### Computed lattice parameter c, volume per atom and formation energy across crystals of space group P-3m1 that contain platinum

Here we collect 6 crystals of space group P-3m1 that contain platinum and their lattice parameter c, volume per atom and formation energy. Every value was calculated with LDA, using Quantum ESPRESSO.

```
crystal    c (Å)  volume per atom (Å³)  formation energy (eV/atom)
Cu3Pt2    4.9774                14.322                        0.17
Al3Pt2    5.1522                15.532                       -1.02
Sc3Ni2Pt  5.4480                15.433                       -0.77
Sc3NiPt2  5.5346                16.157                       -1.01
Sc3Au2Pt  5.7012                17.755                       -0.98
Pt2Ge3    5.9700                17.149                       -0.24
```

On the whole, the volume per atom and the lattice parameter c go up together: a larger volume per atom tends to come with a larger lattice parameter c. Al3Pt2 and Sc3Ni2Pt do not follow this. The volume per atom of Al3Pt2 is larger (15.532 Å³ versus 15.433 Å³), but its lattice parameter c of 5.1522 Å is smaller than the 5.4480 Å of Sc3Ni2Pt. Of all crystals in the table, Sc3Au2Pt has the largest volume per atom (17.755 Å³) and Cu3Pt2 the smallest volume per atom (14.322 Å³).

Keep in mind that LDA tends to underestimate volumes a little, which makes the densities a bit too high.